The table lists the calculated band gap, density and volume per atom of 8 crystals of space group Cm. All values were obtained with PBE in the unnamed code.

```
crystal	band gap (eV)	density (g/cm³)	volume per atom (Å³)
Sr4Cd4Pb3Te3	0.000	6.271	34.1
ScGa2N3	2.036	4.935	12.7
Ga3InN4	0.857	6.170	12.8
Y2TaPO8	2.779	6.050	11.8
Ti3NbSi8	0.000	4.395	14.5
NaHf2HO5	2.985	6.530	13.0
Bi5SbAs6	0.000	7.692	29.1
Cd5Te4Se	0.339	5.478	34.9
```

Ordering the crystals by density gives no recognisable order in the volume per atom. For each crystal, density = mean atomic mass / volume per atom. Mass in u over volume in Å³, multiplied by 1.6605, yields g/cm³.